The table below lists the band gap and mean nearest-neighbour distance of 12 crystals of space group Pc, as calculated with PBEsol in VASP. The mean atomic mass is not a result of the calculations but follows directly from the chemical formula. Band gaps obtained with PBEsol tend to fall below the measured values.

| crystal | mean atomic mass (u) | band gap (eV) | mean nearest-neighbour distance (Å) |
|---|---|---|---|
| Cu3AsSe4 | 72.7 | 0.000 | 2.3674 |
| CaZrAu2S4 | 81.7 | 1.156 | 2.3916 |
| AlGaInAs3 | 72.7 | 0.461 | 2.4766 |
| KH2Br2ClO | 36.1 | 2.336 | 1.8132 |
| ZrVO4 | 34.4 | 0.000 | 1.9005 |
| KH2Br3O | 42.4 | 2.400 | 1.8592 |
| HfMoO4 | 56.4 | 0.000 | 2.0320 |
| BaHg2Si2Se7 | 95.6 | 1.062 | 2.4232 |
| CoNiRhRu | 80.4 | 0.000 | 2.4796 |
| Pd2TeS3 | 72.8 | 0.000 | 2.2710 |
| Zn2Cd2Hg2Se3S3 | 90.8 | 0.179 | 2.4648 |
| Sc3InO6 | 34.6 | 3.736 | 2.0754 |

A tendency can be seen in the table: where the mean nearest-neighbour distance is larger, the mean atomic mass is usually higher too. An exception to this is found in AlGaInAs3 and CaZrAu2S4. The mean nearest-neighbour distance of AlGaInAs3 is larger (2.4766 Å against 2.3916 Å), yet its mean atomic mass is lower, at 72.7 u compared with 81.7 u. The mean nearest-neighbour distance ranges from 1.8132 Å for KH2Br2ClO to 2.4796 Å for CoNiRhRu.